# Films that contain silver and their surface energy, density of states near the Fermi level and work function

The table contains 13 films that contain silver. For each crystal it shows the surface energy, density of states near the Fermi level and work function, calculated with PBEsol in VASP.

```
crystal,crystal structure,film,surface energy (J/m²),DOS within 0.2 eV of the Fermi level (states/eV per atom),work function (eV)
MgAgSb(110),half-Heusler,9.2 Å,0.715,0.143,4.0
AlAg(11-20),WC type,10.2 Å,1.063,0.284,4.1
Al4Ag(100),C2/m,8.2 Å,1.014,0.329,4.2
CdAg(110),CsCl type,11.7 Å,0.896,0.370,4.5
AgIrGe2(100),Pmn2_1,7.4 Å,0.999,0.378,4.3
SrAg2(110),Imma,6.0 Å,0.845,0.412,3.3
KAgMo2C2(11-20),P-6m2,4.7 Å,1.310,0.458,3.2
Al5Cu3Ag2(010),C2/m,4.1 Å,1.230,0.466,4.5
InAgSn(010),Amm2,3.5 Å,0.593,0.642,4.1
NaLaZn2Ag2(010),Cm,4.7 Å,0.897,0.649,3.5
InNiAg(11-20),P3m1,4.4 Å,1.037,0.655,4.5
LaMgAg2(110),Heusler,7.6 Å,0.874,0.693,3.0
InAg2IN2(100),I-4m2,4.3 Å,0.629,0.743,4.8
```

The surface energy is highest for KAgMo2C2(11-20), at 1.310 J/m², and lowest for InAgSn(010), at 0.593 J/m². For these crystals, the density of states near the Fermi level and the surface energy are not related in any obvious way. Although InAgSn(010) and NaLaZn2Ag2(010) are almost equal in density of states near the Fermi level (0.642 states/eV per atom, 0.649 states/eV per atom), they differ clearly in surface energy (0.593 J/m², 0.897 J/m²). For the 3 crystals that contain indium, the mean surface energy is 0.753 J/m², compared with 0.984 J/m² for the others.